**Crystals of space group Cm: formation energy and volume per atom**

The table below gathers 7 crystals of space group Cm and gives their formation energy and volume per atom, all calculated with r2SCAN in the unnamed code.

\begin{tabular}{lrr}
\hline
crystal & formation energy (eV/atom) & volume per atom (Å³) \\
\hline
SiPb6C5 & 1.085 & 21.87 \\
In4SbP2N & -0.141 & 24.69 \\
HfTiV2Si8 & -0.382 & 14.05 \\
Al3Ga2InAs6 & -0.512 & 23.71 \\
Al4CoPd4 & -0.648 & 13.91 \\
GaIn3Te2S4 & -0.674 & 30.67 \\
Zn2SeS & -0.915 & 21.09 \\
\hline
\end{tabular}

At one end of the range stands SiPb6C5, whose formation energy of 1.085 eV/atom is the highest here. At the other end is Zn2SeS, with -0.915 eV/atom. The volume per atom and the formation energy show no clear connection in this table.